### Results for crystals that contain cadmium, volume per atom, net spin moment per atom and density

Here are calculated values for 6 crystals that contain cadmium, covering volume per atom, net spin moment per atom and density, obtained with LDA using the unnamed plane-wave code. The mean atomic mass does not depend on the calculations at all, as it is fixed by the formula.

```
crystal,structure,volume per atom (Å³),net moment per atom (μB),mean atomic mass (u),density (g/cm³)
V2MnCdO7,C2,12.258,0.455,34.66,4.69
MnCdO2,P3m1,13.762,1.198,49.84,6.01
MnCd2NiO4,P3m1,13.186,0.810,50.31,6.34
CdNiO2,P3m1,12.662,0.468,50.78,6.66
Sr6MgCdIr2O12,R32,13.178,0.075,56.31,7.10
Sr3CdIrO6,R-3c,13.451,0.067,60.32,7.45
```

The net spin moment per atom spans from 0.067 μB for Sr3CdIrO6 up to 1.198 μB for MnCdO2. Crystals with a larger net spin moment per atom tend to have a lower density, though the trend is not strict. This does not hold for MnCd2NiO4 and V2MnCdO7: the net spin moment per atom of MnCd2NiO4 is larger (0.810 μB compared with 0.455 μB), but its density is higher, 6.34 g/cm³ against 4.69 g/cm³. Averaged over the 3 entries that contain manganese, the net spin moment per atom is 0.821 μB, while the remaining crystals average 0.203 μB.

The volumes from LDA are generally a little smaller than measured ones, and the densities correspondingly a little too high. Keep in mind that this kind of calculation says nothing about whether every one of these crystals can be made. Some are known only on paper.